Crystals of space group I4mm that contain bromine: band gap, lattice parameter c, volume per atom and formation energy

Here we collect the band gap, lattice parameter c, volume per atom and formation energy of 9 crystals of space group I4mm that contain bromine. Every value was calculated with PBEsol, using GPAW.

```
crystal	band gap (eV)	c (Å)	volume per atom (Å³)	formation energy (eV/atom)
SrPBr	0.000	10.37	30.24	-0.84
Cs2AlInBrCl5	2.421	10.89	30.53	-1.64
Cs2SnI5Br	0.000	11.43	41.93	-1.19
Cs2SnPbBrCl5	1.187	11.44	35.29	-1.51
Cs2GeI5Br	0.000	11.45	39.54	-1.08
Cs2PbI5Br	0.000	11.77	42.40	-1.09
BaBiBrO2	1.775	13.49	22.14	-1.93
BaBiS2Br	0.000	14.30	31.36	-1.15
BaBiSe2Br	0.000	14.73	34.65	-1.06
```

Of all the crystals in the table, SrPBr has the highest formation energy at -0.84 eV/atom, while BaBiBrO2 has the lowest formation energy at -1.93 eV/atom. The formation energy and the band gap mostly pull in opposite directions here: a higher formation energy usually comes with a smaller band gap. Not every crystal fits, though. Cs2AlInBrCl5 has a higher formation energy than BaBiBrO2 (-1.64 eV/atom against -1.93 eV/atom), yet a larger band gap (2.421 eV against 1.775 eV). Keep in mind that PBEsol usually gives band gaps smaller than those measured.